We worked through 9 sheets that contain tantalum in GPAW, computing the density of states near the Fermi level and energy above the bulk of each with r2SCAN+D3(BJ), and the results went into the table below.

```
crystal            form  DOS within 0.2 eV of the Fermi level (states/eV per atom)  energy above the bulk (J/m²)
TaSnS4     single layer                                                      0.421                         0.337
TiTaSnS6       2 layers                                                      0.196                         0.364
ZrHfTaS6   single layer                                                      0.329                         0.373
HfTaSe2S2  single layer                                                      0.358                         0.393
TaMoSe2S2  single layer                                                      0.465                         0.449
TaSeS          2 layers                                                      0.774                         0.454
TaS2           5 layers                                                      0.518                         0.479
TaMoSe4        2 layers                                                      0.518                         0.504
TaWTe2S2       2 layers                                                      0.544                         0.534
```

TaWTe2S2 stood out with the highest energy above the bulk of the set, 0.534 J/m², and TaSnS4 with the lowest energy above the bulk, 0.337 J/m². As a tendency rather than a strict rule, the crystals with the higher densities of states near the Fermi level also had the higher energies above the bulk. TaSnS4 and ZrHfTaS6 were among the cases that broke the trend. With 0.421 states/eV per atom, TaSnS4 had a density of states near the Fermi level that was higher than the 0.329 states/eV per atom of ZrHfTaS6, and still its energy above the bulk of 0.337 J/m² was lower than the 0.373 J/m² of ZrHfTaS6.